We calculated the Young's modulus and Poisson's ratio of 15 crystals that contain thorium with SevenNet-0, using SevenNet. The table shows the results.

```
crystal              Young's modulus (GPa)  Poisson's ratio
ThSn2O6 (P-31m)                      152.3            0.330
ThYNi4B4C2 (Cmmm)                    153.3            0.371
ThPb3 (Cu3Au type)                    29.8            0.418
ThRb2F6 (P-62m)                       45.1            0.318
ThNaCuS3 (Cmcm)                       35.8            0.328
Th8CdCu3 (P422)                       41.4            0.409
ThCo2Ge2 (P4/nmm)                     76.0            0.410
ThCu2H2 (P6/mmm)                      90.5            0.380
ThNa2F6 (P-62m)                       54.4            0.319
ThMoB4 (Cmmm)                        203.0            0.329
ThIr2 (cubic Laves)                   79.4            0.435
Th2SiGeTe2 (P4/mmm)                   76.7            0.324
ThSn3 (Cu3Au type)                    29.9            0.417
ThCs2F6 (P-62m)                       41.6            0.328
ThRh2 (cubic Laves)                   42.7            0.455
```

For these crystals, knowing the Poisson's ratio says little about the Young's modulus.